The table covers 11 films that contain strontium. Their surface energy, electron affinity, ionisation energy and band gap were obtained from calculations with r2SCAN in the unnamed code.

```
crystal           crystal structure    film  surface energy (J/m²)  electron affinity (eV)  ionisation energy (eV)  band gap (eV)
Sr2HfSiO6(110)                Fm-3m   8.2 Å                   2.60                    3.70                    5.33          1.624
SrCdSnH2(11-20)                P3m1  14.2 Å                   0.54                    3.67                    4.15          0.480
Sr2Au2AsP(11-20)              P-6m2  11.0 Å                   0.84                    3.61                    3.81          0.202
SrCaTi2O6(100)                I-42m  10.8 Å                   1.10                    3.50                    6.52          3.014
SrCu2SiS4(100)                I-42m   9.2 Å                   0.43                    3.37                    5.02          1.651
Sr2SnO4(110)                   Cmce   7.8 Å                   1.25                    2.19                    5.14          2.946
SrCl2(100)                     Pnnm   9.9 Å                   0.29                    2.03                    7.77          5.740
SrHfO3(100)                    Pnma  11.6 Å                   1.45                    1.83                    6.05          4.225
SrO2(100)                      Cmcm   5.2 Å                   0.43                    1.19                    4.18          2.997
BaSrO2(11-20)                  R-3m   7.6 Å                   0.93                    0.85                    3.01          2.163
SrF2(110)                  fluorite  10.2 Å                   0.65                    0.51                    6.79          6.287
```

The largest band gap belongs to SrF2(110) and the smallest band gap to Sr2Au2AsP(11-20). The ionisation energy follows the band gap in most cases: a larger band gap, a higher ionisation energy. Compare SrO2(100) and Sr2HfSiO6(110): band gap 2.997 eV and 1.624 eV, ionisation energy 4.18 eV and 5.33 eV. Despite the larger band gap, SrO2(100) has the lower ionisation energy. A further exception: BaSrO2(11-20) has the larger band gap (2.163 eV against 0.480 eV for SrCdSnH2(11-20)), yet its ionisation energy is lower (3.01 eV against 4.15 eV). The band gap of SrCaTi2O6(100) (3.014 eV) is close to that of SrO2(100) (2.997 eV). Their ionisation energies, 6.52 eV and 4.18 eV, are not.